### Poisson's ratio and lattice parameter a of crystals of the Cu3Au type that contain gold

This data set lists the Poisson's ratio and lattice parameter a of 6 crystals of the Cu3Au type that contain gold, all calculated with PBE in SIESTA.

| crystal | Poisson's ratio | a (Å) |
|---|---|---|
| MgAu3 | 0.3902 | 4.1571 |
| CuAu3 | 0.4051 | 4.0555 |
| AlAu3 | 0.4191 | 4.1055 |
| ZnAu3 | 0.4220 | 4.1044 |
| Au3Pd | 0.4268 | 4.1029 |
| NiAu3 | 0.4353 | 4.0319 |

Looking at the lattice parameter a and the Poisson's ratio side by side, one tends to fall as the other rises. Compare ZnAu3 with CuAu3. Although ZnAu3 has the larger lattice parameter a (4.1044 Å, against 4.0555 Å for CuAu3), its Poisson's ratio of 0.4220 is higher than the 0.4051 of CuAu3. MgAu3 has the largest lattice parameter a in this set, 4.1571 Å, while NiAu3 has the smallest, 4.0319 Å.